**Table of Young's modulus and elastic constant C12 for crystals of space group R3m**

This table holds 15 crystals of space group R3m. For each one it gives the Young's modulus and elastic constant C12, as calculated with PET-OMat-S in UPET 0.3.1.

```
crystal,Young's modulus (GPa),C12 (GPa)
Zr2Ti2VN5,351.19,150.6
CoCu2Pt2,199.91,134.3
Ti4CrFe2Ni,176.51,121.4
CoNiMoSi3,169.04,117.2
Be3CdSeS3,100.18,35.5
CdFe3Sn,87.63,85.5
GaIn3SbAs3,65.74,30.7
Ti2Al2Cu,65.68,94.7
Al4InSb5,63.24,28.6
Mg5Zn3Se7S,51.22,35.7
Ga3In4Sb7,50.47,25.2
Mg3Cd2TeS4,46.34,38.1
CuHgTeS,33.90,40.4
NiAgPI,25.10,44.1
LiAuI2,17.06,21.0
```

The Young's modulus is highest for Zr2Ti2VN5 (351.19 GPa) and lowest for LiAuI2 (17.06 GPa). The elastic constant C12 and the Young's modulus tend to rise together. A higher elastic constant C12 usually comes with a higher Young's modulus. Compare NiAgPI and GaIn3SbAs3: elastic constant C12 44.1 GPa and 30.7 GPa, Young's modulus 25.10 GPa and 65.74 GPa. Here the crystal with the higher elastic constant C12 has the lower Young's modulus, against the trend. Of the crystals here, 3 contain titanium. For them the mean Young's modulus is 197.79 GPa, against 75.82 GPa for the others.